**Crystals that contain sulfur: mean nearest-neighbour distance and density**

The values in the following table are the mean nearest-neighbour distance and density of 12 crystals that contain sulfur. I obtained them from PBEsol calculations carried out in GPAW. The mean atomic mass in the table is not a result of the calculations. It follows directly from the formula.

```
crystal            mean atomic mass (u)  mean nearest-neighbour distance (Å)  density (g/cm³)
K2S3 (Cmc2_1)                        35                                2.506              2.2
LiGaS2 (P-4m2)                       35                                2.329              2.9
MnS2 (Pa-3)                          40                                2.262              4.9
NiS (rock salt)                      45                                2.328              6.0
Li2WGeS6 (R3)                        46                                2.329              4.1
GaInCu2S4 (I-42m)                    55                                2.310              4.6
Mg2Sn2SeS3 (Cm)                      58                                2.662              4.5
Nb2SiS (Imm2)                        61                                2.511              6.5
Ge2TeS (P4/mmm)                      76                                2.826              5.6
Ba2Ag2CS (P-6m2)                     89                                2.676              6.4
Cd2Hg2TeS3 (P3m1)                   106                                2.564              6.5
HgS (P6_3mc)                        116                                2.552              7.5
```

Of the crystals listed, Ge2TeS has the largest mean nearest-neighbour distance, 2.826 Å, and MnS2 the smallest, 2.262 Å. I see a general tendency for the mean nearest-neighbour distance to be larger in crystals whose mean atomic mass is higher.

GaInCu2S4 has a higher mean atomic mass than K2S3 (55 u against 35 u), yet its mean nearest-neighbour distance is smaller: 2.310 Å against 2.506 Å. Likewise, HgS runs against the tendency when set beside Ge2TeS: its mean atomic mass is higher (116 u against 76 u), while its mean nearest-neighbour distance is smaller (2.552 Å against 2.826 Å).

Whether all of these crystals can actually be made is not something such calculations reveal, and some exist only on paper.